## Computed shear modulus and mean nearest-neighbour distance of crystals of space group P6_3/mmc

The table below lists shear modulus and mean nearest-neighbour distance for 8 crystals of space group P6_3/mmc, all calculated with SevenNet-0 in SevenNet.

| crystal | shear modulus (GPa) | mean nearest-neighbour distance (Å) |
|---|---|---|
| LaCuO2 | 24 | 1.9744 |
| Ta3Al3C5 | 98 | 2.0733 |
| GaInS3 | 18 | 2.4782 |
| ScZn4InO7 | 44 | 2.0136 |
| LaAs | 10 | 3.0215 |
| Ti3Al3C5 | 117 | 2.0547 |
| BaTiTe3 | 3 | 3.0053 |
| InTlS2 | 17 | 2.8142 |

The mean nearest-neighbour distance and the shear modulus tend to move in opposite directions: where the mean nearest-neighbour distance is larger, the shear modulus is mostly lower. The tendency does not hold for Ta3Al3C5 and LaCuO2. The mean nearest-neighbour distance is 2.0733 Å for Ta3Al3C5 and 1.9744 Å for LaCuO2, while the shear modulus is 98 GPa and 24 GPa respectively, so the shear modulus of Ta3Al3C5 is higher.